Computed defect formation energy, maximum shift of a host atom and density of states near the Fermi level of point defects in crystals that contain silver

Here we gather the calculated defect formation energy, maximum shift of a host atom and density of states near the Fermi level of 12 point defects in crystals that contain silver. Every value was obtained with PBE using VASP.

| crystal | crystal structure | defect | defect formation energy (eV) | max. shift of a host atom (Å) | DOS within 0.4 eV of the Fermi level (states/eV per atom) |
|---|---|---|---|---|---|
| TiTaAl3Ag | Amm2 | Ta vacancy, cell of 35 atoms | 0.796 | 0.134 | 0.525 |
| Hf2CdAg | P4mm | Cd interstitial, −1.5% biaxial strain in the (001) plane, cell of 33 atoms | 3.507 | 1.222 | 0.495 |
| Ag2O | CdI2 type | O vacancy, cell of 26 atoms | -0.432 | 0.129 | 0.435 |
| HfGa2Ag | P4/mmm | Ga vacancy, cell of 31 atoms | 1.675 | 0.084 | 0.421 |
| Al2NiAgRu | I4mm | Al-on-Ru antisite, cell of 25 atoms | -0.305 | 0.143 | 0.414 |
| AgPb | CsCl type | C interstitial, cell of 33 atoms | 3.982 | 0.383 | 0.410 |
| InAgAu3 | P3m1 | In vacancy, cell of 29 atoms | 1.380 | 0.273 | 0.350 |
| AlAg3 | Cu3Au type | Al-on-Ag antisite, cell of 32 atoms | -0.099 | 0.058 | 0.312 |
| AgAu | R-3m | Ag vacancy, cell of 31 atoms | 0.530 | 0.044 | 0.280 |
| La2CuAgSb4 | P-4m2 | Sb vacancy (site 2 of 3), cell of 31 atoms | 1.207 | 0.057 | 0.280 |
| AgSnSe2 | R-3m | B interstitial, cell of 29 atoms | 1.881 | 0.926 | 0.257 |
| Ag5Pb2O6 | P-31m | Ag-on-Pb antisite, cell of 26 atoms | 2.946 | 0.366 | 0.228 |

Of all the crystals in the table, the C interstitial in AgPb has the highest defect formation energy, at 3.982 eV, whereas the O vacancy in Ag2O has the lowest defect formation energy, at -0.432 eV. On the whole, the defect formation energy and the maximum shift of a host atom rise together: where the defect formation energy is higher, the maximum shift of a host atom is mostly larger too, with some exceptions. Compare the Sb vacancy in La2CuAgSb4 with the Al-on-Ru antisite in Al2NiAgRu: the Sb vacancy in La2CuAgSb4 has the higher defect formation energy, 1.207 eV against -0.305 eV, while its maximum shift of a host atom of 0.057 Å is smaller than the 0.143 Å of the Al-on-Ru antisite in Al2NiAgRu. If we separate out the 3 crystals that contain aluminium, their mean defect formation energy is 0.131 eV, while the others average 1.853 eV. Throughout, the defects carry no charge, and their energies assume that atoms are exchanged with the pure elements.